**Density and basal-plane lattice thermal conductivity at 300 K of crystals of two elements**

To get a feel for how such data can be read, we start from a table of 9 crystals of two elements. Their density and basal-plane lattice thermal conductivity at 300 K were calculated with PET-MAD-S 1.6+D3(BJ) in UPET 0.3.1.

| crystal | density (g/cm³) | basal-plane lattice thermal conductivity at 300 K (W/(m K)) |
|---|---|---|
| MgTe (NiAs type) | 4.9 | 3.59 |
| ZnTe (R-3m) | 5.9 | 7.02 |
| LiO (P6_3/mmc) | 2.5 | 9.51 |
| AlF3 (R-3c) | 3.3 | 17.48 |
| HfO2 (rutile) | 9.4 | 21.00 |
| BeSe (P-3m1) | 4.0 | 54.24 |
| MoSe2 (P6_3/mmc) | 6.8 | 58.39 |
| SiO2 (rutile) | 4.3 | 64.58 |
| BTe (P-3m1) | 5.6 | 69.92 |

Reading down the column, we find that the basal-plane lattice thermal conductivity at 300 K is highest for BTe, at 69.92 W/(m K), and lowest for MgTe, at 3.59 W/(m K). It is worth checking whether the density and the basal-plane lattice thermal conductivity at 300 K are related, but in this table there is no clear connection between them.